## Formation energy and mean nearest-neighbour distance of crystals that contain titanium

We calculated the formation energy and mean nearest-neighbour distance of 20 crystals that contain titanium. The method was LDA. The calculations ran in VASP. The mean atomic mass was not calculated. It is taken from the formula.

```
crystal,structure,formation energy (eV/atom),mean atomic mass (u),mean nearest-neighbour distance (Å)
Ti3TaSe8,P-3m1,-1.068,80,2.53
Hf3TiMo2N6,P-62m,-1.609,72,2.16
Ti2WMoC2,P3m1,-0.513,67,2.09
ZrTiNi2,Heusler,-0.347,64,2.64
Hf3TiO8,Pmm2,-3.802,59,1.99
Ti3Cu4,I4/mmm,-0.137,57,2.53
Ti2CoCu,P2_1/m,-0.193,55,2.40
TiAsCl,P3m1,-1.022,53,2.47
HfTi2CN2,I4/mmm,-1.735,52,2.10
Sr2HfTiO6,Amm2,-3.671,50,2.06
ZrTiSi2,Pmmm,-0.602,49,2.68
HfTiO4,I4_1/a,-3.725,48,1.88
Ba2LaTi3O9,P-3m1,-3.607,47,2.12
TiNi2B,Heusler,-0.216,44,2.35
Sr2TiNbO6,P4/mmm,-3.458,41,2.10
TiNb2Al9,C2/m,-0.433,40,2.67
Ti2NbCN2,I4/mmm,-1.622,38,2.10
Ti3MoC4,I4/mmm,-0.760,36,2.13
Ti3V2CN4,R-3m,-1.701,31,2.06
Ti2VCN2,I4/mmm,-1.615,31,2.06
```

As a rule, a larger mean nearest-neighbour distance goes with a higher formation energy in this table. An exception is Hf3TiMo2N6. Its mean nearest-neighbour distance of 2.16 Å is larger than the 2.09 Å of Ti2WMoC2. Its formation energy of -1.609 eV/atom is lower than the -0.513 eV/atom of Ti2WMoC2. Compare ZrTiSi2 with Ti2CoCu. The mean nearest-neighbour distance is 2.68 Å for ZrTiSi2 and 2.40 Å for Ti2CoCu. ZrTiSi2 thus has the larger mean nearest-neighbour distance. Its formation energy is nevertheless lower, with -0.602 eV/atom versus -0.193 eV/atom. This is another exception. The largest mean nearest-neighbour distance in the table belongs to ZrTiSi2, at 2.68 Å. The smallest belongs to HfTiO4, at 1.88 Å.